### Table of elastic constant C12, elastic constant C33 and band gap for crystals that contain cadmium

The table lists the calculated elastic constant C12, elastic constant C33 and band gap of 19 crystals that contain cadmium. All values were obtained with r2SCAN in the unnamed plane-wave code.

| crystal | structure | C12 (GPa) | C33 (GPa) | band gap (eV) |
|---|---|---|---|---|
| Li2CdSiS4 | I-4 | 29.0 | 60.82 | 3.7 |
| Mn3CdGe2 | P6/mmm | 44.4 | 153.71 | 0.0 |
| BaCd2As2 | P-3m1 | 29.1 | 87.25 | 0.7 |
| Al3Cd | P-6m2 | 60.7 | 107.86 | 0.0 |
| CdTe | wurtzite | 33.1 | 69.50 | 1.2 |
| K2ZnCdP2 | P-6m2 | 38.4 | 41.29 | 0.6 |
| Cd2TeSe | R3m | 34.6 | 73.43 | 0.6 |
| SrCdSi | P-6m2 | 36.6 | 68.10 | 0.0 |
| CdHg2Se3 | P3m1 | 41.5 | 77.76 | 0.0 |
| Mg2Cd3Te5 | I-4m2 | 22.6 | 49.26 | 1.8 |
| CdTiO3 | R3c | 147.6 | 179.30 | 3.1 |
| Zn5CdS6 | P3m1 | 55.1 | 145.56 | 2.2 |
| MgCdS2 | P-3m1 | 59.7 | 170.53 | 1.9 |
| GaCd2CuS4 | I-42m | 58.6 | 96.71 | 1.0 |
| CdSnAs2 | I-42d | 43.8 | 75.45 | 0.0 |
| Cd3HgTe3S | R3m | 35.5 | 59.80 | 0.7 |
| Ca2CdHgS4 | P3m1 | 43.0 | 69.93 | 1.2 |
| La2MnCdO6 | R-3 | 126.5 | 235.12 | 2.5 |
| MgCd3O4 | P3m1 | 89.4 | 159.84 | 0.5 |

The elastic constant C33 is highest for La2MnCdO6, at 235.12 GPa, and lowest for K2ZnCdP2, at 41.29 GPa. Ordering the crystals by elastic constant C12 shows that the elastic constant C33 is generally higher where the elastic constant C12 is higher.

The tendency does not hold for K2ZnCdP2 compared with BaCd2As2. Although the elastic constant C12 of K2ZnCdP2 is higher, at 38.4 GPa against 29.1 GPa, its elastic constant C33 of 41.29 GPa is lower than the 87.25 GPa of BaCd2As2. The 3 crystals that contain oxygen have a mean elastic constant C33 of 191.42 GPa, the others a mean of 87.94 GPa.